# Computed change in volume per atom, distance to the site's neighbours and substitution energy of cadmium-doped crystals that contain nitrogen

The table lists the change in volume per atom, distance to the site's neighbours and substitution energy of 12 cadmium-doped crystals that contain nitrogen, calculated with MACE-MPA-0 in MACE 0.3.16.

```
crystal,crystal structure,defect,change in volume (%),mean distance to neighbours (Å),substitution energy (eV)
Sc2AlN3,P-3m1,"Cd-doped, cell of 24 atoms",4.670,2.300,4.911
GaInSbN,R3m,"Cd-doped, cell of 28 atoms",0.741,2.185,0.980
In2AsN,R3m,"Cd-doped, cell of 28 atoms",0.060,2.435,0.309
Zn3N2,Ia-3,"Cd-doped, cell of 40 atoms",1.625,2.306,0.984
Al2Ga2AsN3,P3m1,"Cd-doped, cell of 32 atoms",1.870,2.210,1.318
Al3GaIn2N6,P3m1,"Cd-doped, cell of 48 atoms",1.300,2.184,2.703
Y2InN3,I4/mmm,"Cd-doped, cell of 30 atoms",0.611,2.546,0.653
ScAlN2,P-3m1,"Cd-doped, cell of 48 atoms",2.905,2.286,5.139
Sc2Al2InN5,R-3m,"Cd-doped, cell of 40 atoms",2.762,2.303,4.430
AlB2N3,I-4m2,"Cd-doped, cell of 30 atoms",3.568,2.061,5.713
Sc3In2N5,C2/m,"Cd-doped, cell of 30 atoms",0.634,2.394,0.767
GaN,wurtzite,"Cd-doped, cell of 36 atoms",2.175,2.194,2.531
```

Cd-doped Sc2AlN3 has the largest change in volume per atom in the table, at 4.670 %, and Cd-doped In2AsN the smallest, at 0.060 %. In general, where the substitution energy is higher, the change in volume per atom is larger too. Cd-doped Al3GaIn2N6 and Cd-doped Al2Ga2AsN3 go the other way. Cd-doped Al3GaIn2N6 has the higher substitution energy, 2.703 eV against 1.318 eV, and still its change in volume per atom is smaller, 1.300 % against 1.870 %. The mean change in volume per atom is 2.846 % over the 6 crystals that contain aluminium and 0.974 % over the others.